# Computed band gap, electron affinity and ionisation energy for a set of sheets that contain germanium

The following table gives the band gap, electron affinity and ionisation energy of 9 sheets that contain germanium, as calculated in GPAW with HSE06@PBE. Before these calculations, the structures were relaxed with r2SCAN+rVV10.

```
crystal             form  band gap (eV)  electron affinity (eV)  ionisation energy (eV)
Ge2TeSe         2 layers           1.19                   3.276                    4.47
GeSnS3      single layer           2.69                   3.402                    6.09
GeO             5 layers           1.69                   3.592                    5.28
GeSnSeS         2 layers           1.31                   3.695                    5.01
GeSnSb4Te8  single layer           0.84                   3.983                    4.82
GeBiSbTe4       2 layers           0.85                   4.016                    4.87
GeSnBi4Te8      2 layers           0.95                   4.116                    5.07
Ge2Sb2Se5   single layer           0.89                   4.501                    5.39
Ge2Sb2S5        2 layers           0.81                   4.731                    5.54
```

- The largest electron affinity in the table belongs to Ge2Sb2S5 (4.731 eV), and the smallest belongs to Ge2TeSe (3.276 eV).
- In most cases, a larger band gap goes together with a smaller electron affinity.
- Compare GeO and Ge2TeSe: the band gap is larger for GeO (1.69 eV as opposed to 1.19 eV), yet the electron affinity of GeO is larger, at 3.592 eV against 3.276 eV.
- Another exception is GeSnBi4Te8 compared with GeSnSb4Te8. The band gap of GeSnBi4Te8 is larger, at 0.95 eV versus 0.84 eV, but its electron affinity (4.116 eV) is larger than that of GeSnSb4Te8 (3.983 eV).
- The mean electron affinity is 4.308 eV for the 4 crystals that contain antimony, and 3.616 eV for all the others.